Computed Fermi velocity and volume per atom for crystals of three elements

Using the unnamed code at the r2SCAN level, we obtained the Fermi velocity and volume per atom of 12 crystals of three elements, as listed below. Only the mean atomic mass is derived from the formula, not from the calculations.

| crystal | structure | mean Fermi velocity (×10⁵ m/s) | mean atomic mass (u) | volume per atom (Å³) |
|---|---|---|---|---|
| Zr2CN | R-3m | 8.542 | 52 | 12.579 |
| HgAsSe2 | R-3m | 7.574 | 108 | 23.124 |
| ZrSiN2 | P4/mmm | 7.381 | 37 | 11.398 |
| VRuGe2 | Heusler | 6.417 | 74 | 14.219 |
| HfAgS2 | R3m | 5.141 | 88 | 19.180 |
| CuBiO2 | P4mm | 5.098 | 76 | 14.585 |
| TaAlW | P-6m2 | 5.026 | 131 | 16.764 |
| PtRhIr2 | P4/mmm | 4.854 | 171 | 14.691 |
| TaSiC2 | R3m | 3.812 | 58 | 12.260 |
| MoSiC2 | R3m | 3.181 | 37 | 11.605 |
| TiNbN2 | Pmm2 | 2.868 | 42 | 10.295 |
| SrMgSi | P-6m2 | 2.803 | 47 | 27.974 |

For these crystals, knowing the mean atomic mass gives little indication of the Fermi velocity. At 8.542 ×10⁵ m/s, the Fermi velocity of Zr2CN is the highest in the table. That of SrMgSi, 2.803 ×10⁵ m/s, is the lowest.